We run SIESTA with LDA on 12 films with (010) faces that contain selenium and report their calculated electron affinity and ionisation energy in the table. We take the crystal structures as relaxed with PBEsol and do not relax them again.

| crystal | crystal structure | film | electron affinity (eV) | ionisation energy (eV) |
|---|---|---|---|---|
| Hg4TeSeS2(010) | Cm | 10.8 Å | 4.643 | 5.32 |
| NaLiSb2Se4(010) | Cm | 11.5 Å | 4.527 | 4.97 |
| Ge3TeSeS(010) | Cm | 7.9 Å | 4.284 | 5.05 |
| Ga2Se3(010) | Cc | 11.7 Å | 4.259 | 5.49 |
| Sb4Te5Se(010) | Cm | 8.5 Å | 4.246 | 4.98 |
| ZnCd3Se2S2(010) | Cm | 8.3 Å | 4.155 | 6.10 |
| ZnCdSe2(010) | Cm | 8.3 Å | 4.106 | 5.96 |
| Zn2SeS(010) | Cm | 7.8 Å | 3.453 | 6.09 |
| Mg4TeSe3(010) | Cm | 4.3 Å | 3.300 | 6.33 |
| Mg2SeS(010) | Pmmn | 21.3 Å | 3.299 | 5.04 |
| Pb5SeS4(010) | Immm | 5.9 Å | 3.226 | 4.60 |
| Rb2CaHfSe4(010) | C2/m | 8.1 Å | 2.455 | 4.56 |

We find no clear link between the electron affinity and the ionisation energy in this set.